### On the distance to the site's neighbours, maximum gap near the Fermi level and change in volume per atom of point defects in crystals that contain sulfur

The following table holds the distance to the site's neighbours, maximum gap near the Fermi level and change in volume per atom of 13 point defects in crystals that contain sulfur. Each value was obtained from a PBEsol calculation in SIESTA 5.4.2.

| crystal | crystal structure | defect | mean distance to neighbours (Å) | max. gap near the Fermi level (eV) | change in volume (%) |
|---|---|---|---|---|---|
| Li2S | Immm | Br-doped, +3.6% biaxial strain in the (110) plane, cell of 24 atoms | 2.7556 | 2.83 | 0.973 |
| KLaSiS4 | P2_1/m | Ba-doped, cell of 28 atoms | 3.1342 | 2.21 | 1.082 |
| ZnS | zinc blende | 6.25% Ag | 2.4482 | 2.11 | 0.914 |
| K2S | antifluorite | Cl-doped, cell of 24 atoms | 3.3534 | 2.07 | 2.940 |
| ScAl2InS6 | R3 | 25% Hg | 2.6850 | 1.68 | 3.370 |
| Zn2SeS | P-4m2 | 12.5% Al, +0.5% biaxial strain in the (001) plane | 2.4151 | 1.51 | 1.841 |
| Zn3SeS2 | R3m | 8.33% Cl | 2.5479 | 1.48 | 2.220 |
| BaLaAlS4 | P2_1/m | Si-doped, cell of 28 atoms | 2.1370 | 1.39 | -1.128 |
| CdS | zinc blende | I-doped, cell of 32 atoms | 2.9825 | 1.11 | 3.627 |
| ZnHgS2 | Cm | 16.7% Al | 2.3033 | 0.87 | -0.887 |
| Cd3HgS4 | Amm2 | Al-doped, cell of 32 atoms | 2.3092 | 0.83 | -0.427 |
| Zn2TeS | P3m1 | 6.25% Al | 2.6311 | 0.74 | 1.219 |
| GaCuHg2S4 | I-4 | 25% Ag | 2.4919 | 0.33 | -1.721 |

Where the distance to the site's neighbours is larger, the change in volume per atom is usually larger too. One exception is Br-doped Li2S. Its distance to the site's neighbours of 2.7556 Å exceeds the 2.4151 Å of Zn2SeS with 12.5% Al, but its change in volume per atom (0.973 %) is smaller than that of Zn2SeS with 12.5% Al (1.841 %). Among these crystals, Cl-doped K2S reaches the largest distance to the site's neighbours. The crystal with the smallest distance to the site's neighbours is Si-doped BaLaAlS4.